Crystals of the CsCl type, calculated volume per atom and Young's modulus

Below are volume per atom and Young's modulus of 12 crystals of the CsCl type, all computed with PBEsol in Quantum ESPRESSO.

| crystal | volume per atom (Å³) | Young's modulus (GPa) |
|---|---|---|
| KNa | 51.3 | 6 |
| CsBr | 38.0 | 24 |
| CsCl | 33.5 | 27 |
| NbV | 15.3 | 52 |
| CaPd | 20.8 | 57 |
| YRh | 19.4 | 102 |
| GaIr | 13.7 | 145 |
| AlPd | 14.1 | 151 |
| HfBe | 14.8 | 185 |
| TiBe | 12.3 | 195 |
| GaRu | 13.4 | 270 |
| ZrOs | 17.1 | 281 |

- As Young's modulus rises, volume per atom mostly falls.
- ZrOs and GaIr break the pattern. The Young's modulus of ZrOs is higher (281 GPa against 145 GPa), but its volume per atom is larger (17.1 Å³ against 13.7 Å³).
- A further exception is YRh against NbV: its Young's modulus is higher (102 GPa against 52 GPa), but its volume per atom is larger (19.4 Å³ against 15.3 Å³).
- The largest volume per atom belongs to KNa (51.3 Å³), the smallest to TiBe (12.3 Å³).